The defect formation energy, outward shift of the neighbours and maximum shift of a host atom in the following table were computed in VASP 6.6.1 with r2SCAN, for 10 point defects in crystals that contain silver.

| crystal | crystal structure | defect | defect formation energy (eV) | mean outward shift of neighbours (Å) | max. shift of a host atom (Å) |
|---|---|---|---|---|---|
| AgCl | rock salt | Cl vacancy, cell of 31 atoms | 0.96 | −0.707 | 0.707 |
| Cu3Ag | Cu3Au type | Ag vacancy, cell of 31 atoms | 1.12 | −0.076 | 0.076 |
| Ag | fcc | Ag vacancy, cell of 26 atoms | 0.94 | −0.035 | 0.035 |
| CuAgS | Cmcm | Cu vacancy, cell of 23 atoms | 0.29 | −0.030 | 0.292 |
| AlGaAg2S4 | I-4 | Al-on-Ga antisite, cell of 32 atoms | −1.15 | −0.027 | 0.034 |
| ZnAg3 | P6_3/mmc | Zn-on-Ag antisite, cell of 24 atoms | 0.03 | −0.024 | 0.078 |
| In2Ag9Au | P4/mmm | Au-on-In antisite, cell of 24 atoms | −0.11 | −0.020 | 0.033 |
| Li2InAg | F-43m | Ag-on-Li antisite (next to 4 Ag and 4 Li), cell of 32 atoms | 0.51 | −0.007 | 0.035 |
| Na3AgS2 | Ibam | S-on-Ag antisite, cell of 24 atoms | 1.29 | 0.208 | 0.360 |
| Ag5Pb2O6 | P-31m | Pb vacancy, cell of 25 atoms | 5.93 | 0.341 | 0.353 |

There is a general tendency for the defect formation energy and the maximum shift of a host atom to rise together, though not in every case. This does not hold for the Ag vacancy in Ag and the Zn-on-Ag antisite in ZnAg3. Although the Ag vacancy in Ag has a higher defect formation energy, 0.94 eV against 0.03 eV, its maximum shift of a host atom of 0.035 Å is smaller than the 0.078 Å of the Zn-on-Ag antisite in ZnAg3. All defects here are neutral. Their energies refer to atoms exchanged with the pure elements.